Values of volume per atom and band gap are given for 15 crystals of space group Fmm2 that contain tellurium. They were obtained from r2SCAN calculations run in VASP.

```
crystal        volume per atom (Å³)  band gap (eV)
CdAg2SnTe2Se2                  30.9           0.00
Cs4Si3Te3                      43.3           0.00
Ga6Cu2As3PTe4                  24.6           0.43
Ga2In2Te3Se                    30.2           0.47
In4TeSeS2                      28.8           0.22
Na2HgSnTe2S2                   32.4           0.23
Ga6Cu2AsP3Te4                  23.9           0.53
In4TeSe2S                      29.1           0.20
Ga4TeSeS2                      24.6           0.25
Cu2HgSnTe4                     30.3           0.00
Ag2HgSnTe2S2                   29.1           0.00
Cs2TeI3Cl3                     40.7           1.89
Al4TeSeS2                      25.0           0.00
Cu2HgGeTe2S2                   24.2           0.00
Mg2Zn2Te3Se                    29.3           2.04
```

Within this set, the volume per atom gives no useful indication of the band gap. Replacing one element by the next heavier member of its group does not move the band gap consistently in one direction (Al4TeSeS2 0.00 eV, Ga4TeSeS2 0.25 eV, In4TeSeS2 0.22 eV).